## Table of lattice parameter a and elastic constant C12: crystals of space group P-43m that contain sulfur

For 11 crystals of space group P-43m that contain sulfur, the lattice parameter a and elastic constant C12 given here were computed at the MACE-MPA-0 level using MACE.

| crystal | a (Å) | C12 (GPa) |
|---|---|---|
| ZnCd3S4 | 5.82 | 48.00 |
| Ag4SO | 5.13 | 51.76 |
| Rb4VS4 | 6.64 | 2.31 |
| KMnCu3S4 | 5.76 | 35.70 |
| Cu3SbS4 | 5.42 | 56.14 |
| KVCu3S4 | 5.77 | 34.48 |
| Rb4SeS4 | 6.86 | 6.93 |
| Li3NbS4 | 6.15 | 3.08 |
| Zn4SeS3 | 5.52 | 55.94 |
| NbAg3S4 | 6.15 | 9.67 |
| Au4SO | 5.00 | 65.79 |

The elastic constants C12 and lattice parameters a broadly run against each other: where the elastic constant C12 is higher, the lattice parameter a is mostly smaller. One departure concerns ZnCd3S4 and KMnCu3S4. The elastic constant C12 is 48.00 GPa for ZnCd3S4 and 35.70 GPa for KMnCu3S4, while the lattice parameter a is 5.82 Å and 5.76 Å respectively, so the lattice parameter a of ZnCd3S4 is larger despite the higher elastic constant C12. Of all entries, Rb4SeS4 shows the largest lattice parameter a (6.86 Å). At the other end stands Au4SO, with 5.00 Å.